For each of 13 crystals that contain indium, the workflow calculated the Young's modulus and volume per atom with PBEsol, using the unnamed plane-wave code. The results are collected in the following table.

<table>
<tr><th>crystal</th><th>structure</th><th>Young's modulus (GPa)</th><th>volume per atom (Å³)</th></tr>
<tr><td>In4Te5O</td><td>Cm</td><td>26.71</td><td>33.79</td></tr>
<tr><td>La2GaInO6</td><td>R3</td><td>97.30</td><td>13.90</td></tr>
<tr><td>In2SeS</td><td>P4/mmm</td><td>55.94</td><td>23.26</td></tr>
<tr><td>ScIn3N4</td><td>R3m</td><td>132.53</td><td>15.13</td></tr>
<tr><td>Ga3In2As5</td><td>C2</td><td>84.74</td><td>24.71</td></tr>
<tr><td>Sc4GaInN6</td><td>Pm</td><td>295.85</td><td>11.12</td></tr>
<tr><td>Mg2AlIn</td><td>P2/m</td><td>56.53</td><td>21.12</td></tr>
<tr><td>In4Se5S</td><td>P1</td><td>32.74</td><td>27.90</td></tr>
<tr><td>AlGa3InBP6</td><td>P1</td><td>135.04</td><td>19.20</td></tr>
<tr><td>InAs</td><td>wurtzite</td><td>65.92</td><td>28.21</td></tr>
<tr><td>In2TeS2</td><td>I4_1md</td><td>26.14</td><td>31.10</td></tr>
<tr><td>BeInN</td><td>Cmce</td><td>127.49</td><td>13.16</td></tr>
<tr><td>ScInO3</td><td>Cm</td><td>117.21</td><td>12.50</td></tr>
</table>

Looking at the volume per atom column, In4Te5O stands at the top with 33.79 Å³, whereas Sc4GaInN6, at 11.12 Å³, has the smallest volume per atom of the table. The two properties tend to move in opposite directions: where the Young's modulus is higher, the volume per atom is usually smaller.

The comparison between AlGa3InBP6 and ScInO3 departs from this pattern, since AlGa3InBP6 has the higher Young's modulus, 135.04 GPa against 117.21 GPa, while its volume per atom is larger, 19.20 Å³ against 12.50 Å³. The 3 crystals that contain scandium have a mean volume per atom of 12.92 Å³, while the remaining crystals average 23.64 Å³.